Data on densities for crystals of space group F-43m

Calculations with PBE in VASP supplied the densities shown here for 8 crystals of space group F-43m. Values of mean atomic mass follow from the formula alone.

| crystal | density (g/cm³) | mean atomic mass (u) |
|---|---|---|
| ZrHfGe4 | 8.225 | 93 |
| In4PtSe | 7.958 | 122 |
| PdTe5 | 7.139 | 124 |
| WSi5 | 6.387 | 54 |
| LaPSe4 | 6.018 | 81 |
| Ga2N | 5.329 | 51 |
| Zr4C | 5.070 | 75 |
| TiAl3 | 2.506 | 32 |

Values of density range from 2.506 g/cm³ for TiAl3 up to 8.225 g/cm³ for ZrHfGe4. As a rule, though not always, the entries with a higher density also show a higher mean atomic mass.

ZrHfGe4 and PdTe5 run against this tendency: ZrHfGe4 has the higher density of the two (8.225 g/cm³ against 7.139 g/cm³), yet its mean atomic mass is lower (93 u against 124 u). For PdTe5, the heavier atoms do not make it the denser crystal. Each atom occupies 28.86 Å³, compared with 18.85 Å³ for ZrHfGe4, and density is mean atomic mass divided by volume per atom. That settles which of the two is less dense.